Change in volume per atom and substitution energy of arsenic-doped crystals that contain antimony

For 9 arsenic-doped crystals that contain antimony, the change in volume per atom and substitution energy were calculated with UPET at the PET-MAD-S 1.6 level and are given in the table.

| crystal | crystal structure | defect | change in volume (%) | substitution energy (eV) |
|---|---|---|---|---|
| Al3Ga3Sb2P4 | Pmm2 | As-doped, cell of 24 atoms | −1.9 | −0.6 |
| SrCuSb | P6_3/mmc | As-doped, cell of 24 atoms | −1.8 | −0.2 |
| Al2Ga2SbP3 | R3m | As-doped, cell of 32 atoms | −1.6 | −1.0 |
| Ti2CuSb3 | P-4m2 | As-doped, cell of 24 atoms | −1.5 | −0.5 |
| GaIn2Sb3 | Imm2 | As-doped, cell of 30 atoms | −1.5 | −0.1 |
| La4BiSb | I4mm | As-doped, cell of 30 atoms | −1.2 | −0.2 |
| In4SbP2N | P-4m2 | As-doped, cell of 32 atoms | 0.7 | 0.1 |
| Al2SbP | Ima2 | As-doped, cell of 32 atoms | 0.7 | 0.1 |
| AlGaSbP | R3m | As-doped, cell of 28 atoms | 0.8 | −0.1 |

Crystals with a larger change in volume per atom mostly also have a higher substitution energy. One exception is As-doped Ti2CuSb3. Its change in volume per atom is larger than that of As-doped SrCuSb (−1.5 % against −1.8 %), but its substitution energy, −0.5 eV, is lower than that of As-doped SrCuSb, −0.2 eV. The mean substitution energy is −0.5 eV for the 4 crystals that contain gallium and −0.1 eV for all other crystals in the table. The defect energies refer to neutral defects, with atoms exchanged with the pure elements.